# Computed density of states near the Fermi level, work function and surface energy, films that contain zirconium

I ran r2SCAN calculations in VASP for 8 films that contain zirconium and collected their density of states near the Fermi level, work function and surface energy in the table below.

```
crystal         crystal structure    film  DOS within 0.2 eV of the Fermi level (states/eV per atom)  work function (eV)  surface energy (J/m²)
Zr2Cu(110)                 I4/mmm   6.8 Å                                                       1.25                3.87                    1.8
Zr2Rh(101)                 I4/mcm  10.5 Å                                                       1.21                3.72                    1.8
ZrO(10-10)                  P-62m  12.1 Å                                                       0.47                3.69                    2.5
ZrTiN2(11-20)               P-6m2   6.1 Å                                                       0.44                3.58                    2.5
Zr2TaC3(10-10)              P-3m1   5.6 Å                                                       0.32                3.50                    3.4
ZrTiC2(11-20)                R-3m   9.5 Å                                                       0.25                3.37                    3.4
ZrTi4N5(001)                 Immm  22.8 Å                                                       0.44                2.85                    2.9
ZrHfTiN3(010)                Imm2   4.4 Å                                                       0.51                2.58                    1.6
```

Zr2Cu(110) has the highest density of states near the Fermi level in the table, 1.25 states/eV per atom, and ZrTiC2(11-20) has the lowest density of states near the Fermi level, 0.25 states/eV per atom. As a rule in this table, a higher density of states near the Fermi level goes together with a lower surface energy. One pair that does not fit is Zr2Cu(110) (density of states near the Fermi level 1.25 states/eV per atom, surface energy 1.8 J/m²) and ZrHfTiN3(010) (density of states near the Fermi level 0.51 states/eV per atom, surface energy 1.6 J/m²). The density of states near the Fermi level of Zr2Cu(110) is higher, and still its surface energy is higher. The 4 crystals that contain titanium have a mean density of states near the Fermi level of 0.41 states/eV per atom, the others one of 0.81 states/eV per atom.